## Calculated volume per atom, elastic constant C12 and elastic constant C11 of crystals that contain silver

The table lists the volume per atom, elastic constant C12 and elastic constant C11 of 13 crystals that contain silver, all calculated with PET-OMAD-S in UPET 0.3.1.

```
crystal,volume per atom (Å³),C12 (GPa),C11 (GPa)
NaAgTe (P4/nmm),24.90,8,57.0
Li2AlAg (F-43m),15.13,45,67.4
InAg3Au (R3m),17.84,96,139.7
GaCd2AgSe4 (I-42m),26.19,47,68.5
LiMgAgSn (F-43m),18.28,55,56.6
MgCdAgSn (F-43m),20.86,69,44.1
Ag2ICl (P3m1),29.51,32,40.5
AgSnAs (P4_2/mmc),25.29,33,117.5
AgAuSn (I4/mmm),19.70,91,107.6
GaAgPtRu (F-43m),14.62,180,232.7
TlAgSe2 (I-42d),28.38,42,57.7
Ta2Al5Ag (P4/mmm),16.05,131,209.1
AgSe3 (Im-3m),20.40,40,133.4
```

A higher elastic constant C12 usually goes with a smaller volume per atom, although the trend is not strict. One exception involves AgAuSn and Li2AlAg. Although AgAuSn has the higher elastic constant C12, with 91 GPa against 45 GPa, its volume per atom of 19.70 Å³ is larger than that of Li2AlAg, 15.13 Å³.